For 10 crystals of space group C2/m that contain sulfur we compute the formation energy, density, minimum direct gap and volume per atom with PBEsol in CP2K. The table gives the values.

```
crystal     formation energy (eV/atom)  density (g/cm³)  minimum direct gap (eV)  volume per atom (Å³)
Pb6Te3Se2S                     −0.4601             8.04                     0.47                  31.2
Pb4TeSe2S                      −0.4985             8.01                     0.38                  29.7
KHgS                           −0.6844             5.44                     1.08                  27.6
BaW2S6                         −0.9118             5.18                     0.86                  24.8
Ge6Te3Se2S                     −0.2056             5.82                     0.16                  24.0
LaLuS3                         −2.0645             5.70                     1.87                  23.9
TaSN                           −0.9610             6.78                     1.15                  18.5
Pb2SO5                         −1.4085             6.77                     2.99                  16.1
Sr2SO5                         −2.3202             3.83                     2.87                  15.6
Sn2SO5                         −1.3505             4.77                     2.60                  15.2
```

Among the crystals, Ge6Te3Se2S reaches the highest formation energy with −0.2056 eV/atom, while Sr2SO5 shows the lowest formation energy with −2.3202 eV/atom. Crystals with a higher formation energy mostly have a smaller minimum direct gap.

A comparison of Pb6Te3Se2S and Pb4TeSe2S runs against this tendency. Pb6Te3Se2S has the higher formation energy of the two (−0.4601 eV/atom against −0.4985 eV/atom), while its minimum direct gap (0.47 eV) is larger than that of Pb4TeSe2S (0.38 eV). Grouping the 3 crystals that contain selenium gives a mean formation energy of −0.3881 eV/atom. Outside this group the mean is −1.3858 eV/atom.